The table lists the Debye temperature, Poisson's ratio, formation energy and shear modulus of 6 crystals of 5 elements, calculated with HSE06 in VASP 6.6.1.

```
crystal	structure	elastic Debye temperature (K)	Poisson's ratio	formation energy (eV/atom)	shear modulus (GPa)
ZrHfSiGeO8	I-4m2	606.6	0.3034	-3.05	102.5
GaInCdSiAs4	I-4	302.8	0.2654	-0.31	37.2
Mg2Ge2SbAs2P	C2	299.1	0.2917	-0.29	28.4
ZrSiGeSnO8	I-4m2	616.0	0.3081	-2.45	93.0
CaMgInAgSe4	I-4	173.2	0.3830	-1.11	10.8
AlCdAgHgTe4	I-4	171.4	0.3290	-0.47	16.3
```

The Debye temperature ranges from 171.4 K for AlCdAgHgTe4 to 616.0 K for ZrSiGeSnO8. Debye temperature and shear modulus mostly rise together here. Compare ZrSiGeSnO8 and ZrHfSiGeO8: the Debye temperature is 616.0 K against 606.6 K, the shear modulus 93.0 GPa against 102.5 GPa, so ZrSiGeSnO8 combines a higher Debye temperature with a shear modulus that is lower.